The following table covers 15 crystals of space group F222. Their minimum optical phonon frequency, Young's modulus, Debye temperature and longitudinal speed of sound are not measured values but results of PET-OMat-S calculations that I carried out with UPET 0.3.1.

```
crystal	min. optical phonon at Γ (cm⁻¹)	Young's modulus (GPa)	elastic Debye temperature (K)	longitudinal speed of sound (km/s)
TiWSi4	170	305.02	585.69	7.1
TiVSi4	191	286.53	725.46	8.5
TiNbSi4	192	279.67	661.00	8.0
TiWSi2Ge2	105	276.20	500.29	6.2
VSiGe	129	272.10	590.40	7.1
VMoSi2Ge2	125	269.07	547.53	6.8
NbMoSi2Ge2	128	261.86	512.96	6.6
HfTiSi4	153	222.88	511.21	6.4
ScVSi4	152	210.50	631.63	7.7
TiNbGe4	98	205.24	439.89	5.7
ZnCdP4	60	72.98	325.46	4.7
Mg2ZnCd2Ni	35	56.38	236.98	3.9
ZnCdAs4	44	50.63	219.08	3.4
ZnCdSb4	31	40.25	171.71	2.9
ZnCdBi4	12	20.96	99.69	2.1
```

TiNbSi4 has the highest minimum optical phonon frequency in the table, at 192 cm⁻¹, while ZnCdBi4 has the lowest, at 12 cm⁻¹. A higher minimum optical phonon frequency usually goes together with a higher longitudinal speed of sound in this table. Compared with VSiGe, HfTiSi4 has a higher minimum optical phonon frequency, 153 cm⁻¹ against 129 cm⁻¹. Its longitudinal speed of sound, however, is lower: 6.4 km/s for HfTiSi4 and 7.1 km/s for VSiGe. The minimum optical phonon frequency decreases steadily along ZnCdP4 60 cm⁻¹, ZnCdAs4 44 cm⁻¹, ZnCdSb4 31 cm⁻¹, ZnCdBi4 12 cm⁻¹, where only one element changes, descending one group.